### Crystals that contain cobalt: net spin moment per atom outside the frozen 4f shells, volume per atom and formation energy

For 8 crystals that contain cobalt, the net spin moment per atom outside the frozen 4f shells, volume per atom and formation energy were calculated with PBE using VASP, and the results are given below. No calculation is needed for the mean atomic mass, which follows from the formula.

| crystal | net moment per atom, without frozen 4f (μB) | volume per atom (Å³) | formation energy (eV/atom) | mean atomic mass (u) |
|---|---|---|---|---|
| Tm2Co17B3 (R-3m) | 0.96 | 11.8 | −0.086 | 62 |
| SmCoNi3C (P6/mmm) | 0.00 | 12.6 | −0.136 | 66 |
| NdCo4B (P6/mmm) | 0.61 | 12.8 | −0.216 | 65 |
| Nd6Co2Sn (Immm) | 0.00 | 27.9 | −0.233 | 122 |
| Pr6Co16SiGe6 (Fm-3m) | 0.26 | 15.3 | −0.295 | 78 |
| NdCo2Ge (Pnma) | 0.30 | 16.8 | −0.299 | 84 |
| Dy2Zn2CoRh (Pnma) | 0.00 | 18.2 | −0.504 | 103 |
| Nd4Co3Ge8 (Pmm2) | 0.00 | 19.7 | −0.656 | 89 |

Where the mean atomic mass is higher, the net spin moment per atom outside the frozen 4f shells is mostly smaller. The tendency does not hold for NdCo2Ge and SmCoNi3C. Although the mean atomic mass of NdCo2Ge, 84 u, is higher than that of SmCoNi3C, 66 u, its net spin moment per atom outside the frozen 4f shells of 0.30 μB is larger than the 0.00 μB of SmCoNi3C. SmCoNi3C and NdCo4B show that a similar mean atomic mass need not mean a similar net spin moment per atom outside the frozen 4f shells. The mean atomic masses are 66 u and 65 u, the net spin moments per atom outside the frozen 4f shells 0.00 μB and 0.61 μB.